### Crystals of space group R32: density, product of resistivity and mean free path, lattice parameter a and density of states near the Fermi level from calculation

Using the unnamed code at the PBEsol level, the density, product of resistivity and mean free path, lattice parameter a and density of states near the Fermi level were worked out for 10 crystals of space group R32, as the table shows.

\begin{tabular}{lrrrr}
\hline
crystal & density (g/cm³) & resistivity × mean free path (×10⁻¹⁶ Ω m²) & a (Å) & DOS within 0.2 eV of the Fermi level (states/eV per atom) \\
\hline
TiAl5 & 3.165 & 11.334 & 4.986 & 0.693 \\
InAg5 & 10.446 & 10.982 & 5.013 & 0.272 \\
InCu5 & 9.315 & 8.546 & 4.550 & 0.296 \\
PtRu5 & 14.281 & 7.456 & 4.683 & 0.832 \\
RhRu5 & 12.618 & 5.678 & 4.661 & 0.876 \\
AgAu5 & 17.829 & 9.121 & 4.954 & 0.308 \\
Au5Pd & 18.219 & 9.123 & 4.908 & 0.315 \\
Al5W & 5.819 & 18.364 & 4.901 & 0.258 \\
TaAl5 & 5.469 & 23.189 & 5.005 & 0.211 \\
InAu5 & 17.312 & 10.313 & 5.021 & 0.305 \\
\hline
\end{tabular}

Broadly, the crystals with the larger products of resistivity and mean free path were those with the lower densities of states near the Fermi level. Not every pair followed this tendency. TiAl5 had the larger product of resistivity and mean free path (11.334 ×10⁻¹⁶ Ω m² against 8.546 ×10⁻¹⁶ Ω m² for InCu5), yet its density of states near the Fermi level was higher: 0.693 states/eV per atom against 0.296 states/eV per atom. For the 3 crystals that contain aluminium, the average product of resistivity and mean free path was 17.629 ×10⁻¹⁶ Ω m². The remaining crystals averaged 8.746 ×10⁻¹⁶ Ω m². The series InCu5 8.546 ×10⁻¹⁶ Ω m², InAg5 10.982 ×10⁻¹⁶ Ω m², InAu5 10.313 ×10⁻¹⁶ Ω m² replaced one element by the next one down its group, but the product of resistivity and mean free path did not change in one direction only. Among these crystals, TaAl5 had the largest product of resistivity and mean free path, at 23.189 ×10⁻¹⁶ Ω m², and RhRu5 the smallest, at 5.678 ×10⁻¹⁶ Ω m².